Crystals of space group P4mm: volume per atom, Fermi velocity, density of states near the Fermi level and density

The following table collects volume per atom, Fermi velocity, density of states near the Fermi level and density for 8 crystals of space group P4mm. These are calculated values, obtained with r2SCAN using the unnamed plane-wave code.

| crystal | volume per atom (Å³) | mean Fermi velocity (×10⁵ m/s) | DOS within 0.2 eV of the Fermi level (states/eV per atom) | density (g/cm³) |
|---|---|---|---|---|
| TaCuW2 | 15.37 | 3.8 | 0.395 | 16.538 |
| NbAlRhW | 15.51 | 3.1 | 0.726 | 10.881 |
| HfAlCoRh | 14.43 | 3.7 | 0.525 | 10.569 |
| InNi2Bi | 17.73 | 5.3 | 0.422 | 10.329 |
| ScTaMnCo | 14.60 | 2.9 | 0.358 | 9.659 |
| TiCuAgRu | 14.58 | 4.0 | 0.301 | 9.120 |
| NbAlCuRh | 14.16 | 4.2 | 0.591 | 8.398 |
| Ti2CuRu | 14.39 | 2.8 | 0.896 | 7.511 |

Among the crystals in the table, TaCuW2 has the highest density (16.538 g/cm³), and Ti2CuRu has the lowest density (7.511 g/cm³). If we compare the density with the volume per atom, we see a general tendency for a higher density to come with a larger volume per atom. TaCuW2 and InNi2Bi are one example that goes against this tendency. TaCuW2 has the higher density (16.538 g/cm³ against 10.329 g/cm³), but its volume per atom is smaller: 15.37 Å³ against 17.73 Å³. A useful relation here is that the density is the mean atomic mass divided by the volume per atom, where mass in u divided by volume in Å³, times 1.6605, gives g/cm³.

It should be kept in mind that these calculations say nothing about whether every crystal here can be made. Some are known only as calculated structures.